The table below lists the calculated band gap and lattice parameter a of 9 crystals of space group P-4m2 that contain tellurium. All values were obtained with LDA in VASP 6.6.1.

```json
[
  {"crystal": "Mg3ZnTe4", "band gap (eV)": 1.9, "a (Å)": 4.4238},
  {"crystal": "MgCdTe2", "band gap (eV)": 1.4, "a (Å)": 4.5369},
  {"crystal": "In3AgAs2Te2", "band gap (eV)": 0.0, "a (Å)": 4.3611},
  {"crystal": "MnZnTe2", "band gap (eV)": 0.0, "a (Å)": 4.2722},
  {"crystal": "Cd2TeSe", "band gap (eV)": 0.4, "a (Å)": 4.4092},
  {"crystal": "Mg3FeTe4", "band gap (eV)": 0.0, "a (Å)": 4.4150},
  {"crystal": "ZnCdTe2", "band gap (eV)": 0.8, "a (Å)": 4.3801},
  {"crystal": "InCuTe2", "band gap (eV)": 0.0, "a (Å)": 4.3395},
  {"crystal": "Mg3MnTe4", "band gap (eV)": 1.2, "a (Å)": 4.4509}
]
```

The lattice parameter a ranges from 4.2722 Å for MnZnTe2 to 4.5369 Å for MgCdTe2. The lattice parameter a and the band gap tend to rise together: a larger lattice parameter a usually comes with a larger band gap. An exception is found in Mg3FeTe4 and ZnCdTe2. The lattice parameter a is 4.4150 Å for Mg3FeTe4 and 4.3801 Å for ZnCdTe2, so Mg3FeTe4 has the larger lattice parameter a, while its band gap, 0.0 eV, is smaller than that of ZnCdTe2, 0.8 eV. The 4 crystals that contain magnesium have a mean lattice parameter a of 4.4566 Å, the others one of 4.3524 Å. The lattice parameter a is almost equal for Mg3ZnTe4 (4.4238 Å) and Mg3FeTe4 (4.4150 Å), whereas the band gap is 1.9 eV for the former and 0.0 eV for the latter.